Point defects in crystals that contain arsenic: maximum gap near the Fermi level and distance to the site's neighbours

All the values in the table below come from calculations, not measurements: r2SCAN in VASP was used to work out the maximum gap near the Fermi level and distance to the site's neighbours of 6 point defects in crystals that contain arsenic.

| crystal | crystal structure | defect | max. gap near the Fermi level (eV) | mean distance to neighbours (Å) |
|---|---|---|---|---|
| Ga3In2As5 | R3m | Zn-doped, cell of 30 atoms | 0.213 | 2.4301 |
| CdAs2 | I4_122 | Ag-doped, cell of 24 atoms | 0.606 | 2.6597 |
| Ga6SbAs5 | P31m | Si-doped, cell of 36 atoms | 0.341 | 2.4112 |
| Ga3In2As4P | R3m | Si-doped, cell of 30 atoms | 0.239 | 2.4331 |
| In2AsP | R3m | Mg-doped, cell of 28 atoms | 0.622 | 2.5632 |
| GaAs | zinc blende | 12.5% Si | 0.834 | 2.3871 |

Of the crystals in the table, Ag-doped CdAs2 has the largest distance to the site's neighbours, at 2.6597 Å, and GaAs with 12.5% Si has the smallest, at 2.3871 Å. Knowing the maximum gap near the Fermi level of a crystal in this table tells us little about its distance to the site's neighbours.